# Calculated values of substitution energy and distance to the site's neighbours for aluminium-doped crystals

Calculations with PET-MAD-S 1.6+D3(BJ) in UPET yield the substitution energy and distance to the site's neighbours for 11 aluminium-doped crystals. These values make up the table.

```
crystal      crystal structure                                                                defect  substitution energy (eV)  mean distance to neighbours (Å)
C                      diamond                                            Al-doped, cell of 54 atoms                     7.330                           1.7605
Y2ScGaN4                  R-3m                                            Al-doped, cell of 32 atoms                     1.860                           2.1929
Cd5HgS6                     Pm                                            Al-doped, cell of 24 atoms                    -0.771                           2.3019
Ga3AgAs2Se2              P-4m2                                            Al-doped, cell of 32 atoms                    -0.528                           2.4260
GaAs               zinc blende                                            Al-doped, cell of 32 atoms                    -0.299                           2.4411
Ga5SbAs4                   R3m                                            Al-doped, cell of 30 atoms                    -0.299                           2.4605
HfSn3SeS7                   Pm                                            Al-doped, cell of 24 atoms                    -0.732                           2.4691
Sn4Se3S5                  P3m1                                            Al-doped, cell of 36 atoms                    -0.699                           2.4716
ZnCd3Te2Se2               P3m1                                            Al-doped, cell of 32 atoms                    -0.073                           2.6237
ZnHg2Te3                    C2                                            Al-doped, cell of 24 atoms                    -0.149                           2.6520
CdSnSb2                  I-42d  Al-doped, +0.75% biaxial strain in the (001) plane, cell of 32 atoms                     0.053                           2.7131
```

In these data, the distance to the site's neighbours and the substitution energy appear unrelated.